Table of Young's modulus and volume per atom: crystals of space group I4mm

This table holds calculated Young's modulus and volume per atom for 12 crystals of space group I4mm. The calculations were done in SevenNet at the SevenNet-l3i5 level.

| crystal | Young's modulus (GPa) | volume per atom (Å³) |
|---|---|---|
| Nb2AlCN2 | 298.03 | 10.49 |
| HfTi2CN2 | 374.74 | 10.67 |
| ZrHfTiN3 | 317.80 | 11.32 |
| ZrHfNbN3 | 281.37 | 11.70 |
| HfTaNbC3 | 411.71 | 11.76 |
| Al4CoNiRh2 | 142.75 | 12.85 |
| Sr3NbAlO7 | 147.08 | 13.68 |
| Fe2SiGe3 | 115.32 | 14.00 |
| CsLaIrO4 | 71.43 | 15.49 |
| NbVMo | 82.01 | 15.69 |
| Mn2Ag3Pd3 | 94.69 | 16.16 |
| Zr4Ti4CdAg3 | 78.26 | 19.66 |

The volume per atom ranges from 10.49 Å³ for Nb2AlCN2 to 19.66 Å³ for Zr4Ti4CdAg3. If one sorts the crystals by Young's modulus, the volume per atom mostly moves the other way: a higher Young's modulus tends to come with a smaller volume per atom. One exception is HfTaNbC3. Its Young's modulus is higher than that of Nb2AlCN2 (411.71 GPa against 298.03 GPa), and still its volume per atom, at 11.76 Å³, is larger than that of Nb2AlCN2, at 10.49 Å³. The mean volume per atom is 11.04 Å³ for the 4 crystals that contain nitrogen and 14.91 Å³ for all others.